Calculated mean nearest-neighbour distance, density of states near the Fermi level and formation energy of crystals of space group Imm2 that contain nitrogen

The table below holds the mean nearest-neighbour distance, density of states near the Fermi level and formation energy of 7 crystals of space group Imm2 that contain nitrogen. All values were calculated with PBE in VASP 6.6.1.

| crystal | mean nearest-neighbour distance (Å) | DOS within 0.2 eV of the Fermi level (states/eV per atom) | formation energy (eV/atom) |
|---|---|---|---|
| Ti3VCN | 2.0318 | 0.535 | -0.93 |
| Zr2TaNb2N5 | 2.2217 | 0.404 | -1.28 |
| ZrHf3TiN5 | 2.2269 | 0.348 | -1.74 |
| Al3SbPN | 2.2275 | 0.211 | -0.35 |
| ZrHf3N4 | 2.2675 | 0.252 | -1.72 |
| Ga3SbPN | 2.2723 | 0.216 | -0.03 |
| In3SbPN | 2.4647 | 0.248 | 0.12 |

Where the density of states near the Fermi level is higher, the mean nearest-neighbour distance is mostly smaller. The tendency does not hold for In3SbPN and Al3SbPN: the density of states near the Fermi level of In3SbPN is higher (0.248 states/eV per atom against 0.211 states/eV per atom), but its mean nearest-neighbour distance, 2.4647 Å, is larger than that of Al3SbPN, 2.2275 Å. No crystal in the table exceeds the mean nearest-neighbour distance of In3SbPN (2.4647 Å), and none falls below that of Ti3VCN (2.0318 Å).